Calculated density and band gap of crystals that contain caesium

The calculations used r2SCAN in VASP and cover 15 crystals that contain caesium. For each, the table gives the density and band gap.

| crystal | structure | density (g/cm³) | band gap (eV) |
|---|---|---|---|
| Cs4Zn | Pm-3m | 2.17 | 0.0 |
| Cs3Cl2 | P-3m1 | 3.53 | 0.0 |
| CsTe2O6 | Fd-3m | 5.67 | 0.2 |
| Cs2SnI6 | Fm-3m | 4.58 | 0.5 |
| CsC | CsCl type | 3.69 | 1.3 |
| CsH | NiAs type | 3.41 | 2.6 |
| Cs3Tl2Cl9 | R-3c | 4.18 | 2.6 |
| CsH | I4/mmm | 3.43 | 2.6 |
| CsH | rock salt | 3.41 | 2.7 |
| CsH | I4mm | 3.42 | 2.9 |
| CsH | P6_3/mmc | 2.84 | 3.2 |
| Cs3Sc2Br9 | P6_3/mmc | 3.96 | 3.4 |
| CsTlF4 | Pbcm | 5.79 | 3.4 |
| CsBr | zinc blende | 2.58 | 4.5 |
| CsCl | CsCl type | 3.93 | 5.9 |

A similar density does not guarantee a similar band gap. Cs3Sc2Br9 and CsCl have a density of 3.96 g/cm³ and 3.93 g/cm³ but a band gap of 3.4 eV and 5.9 eV. In this table, the density and the band gap show no clear relation.